The table below gives calculated values of the elastic constant C11 and minimum optical phonon frequency for 8 crystals of three elements. All calculations used PET-MAD-S 1.6 as implemented in UPET 0.3.1.

| crystal | C11 (GPa) | min. optical phonon at Γ (cm⁻¹) |
|---|---|---|
| Mg3Te2Se (I-4m2) | 62 | 54 |
| GaTlAs2 (P4/mmm) | 68 | -29 |
| Ag3Pd3Sn2 (R3m) | 170 | 45 |
| HfV4C3 (P6_3/mmc) | 277 | 10 |
| TaAlN (P4/nmm) | 411 | 81 |
| HfZnN2 (R-3m) | 447 | 75 |
| HfWN2 (P-6) | 458 | 143 |
| GaB4N5 (R3m) | 635 | 148 |

There is a clear tendency for the minimum optical phonon frequency to be higher in crystals whose elastic constant C11 is higher. One departure from this trend involves HfV4C3 and Mg3Te2Se: although the elastic constant C11 of HfV4C3 is higher (277 GPa versus 62 GPa), its minimum optical phonon frequency, 10 cm⁻¹, is lower than that of Mg3Te2Se, 54 cm⁻¹. GaB4N5 shows the highest elastic constant C11 in the set, 635 GPa, and Mg3Te2Se the lowest, 62 GPa.

Where a frequency in the table is negative, it represents an imaginary mode, and the structure cannot be regarded as stable in this form.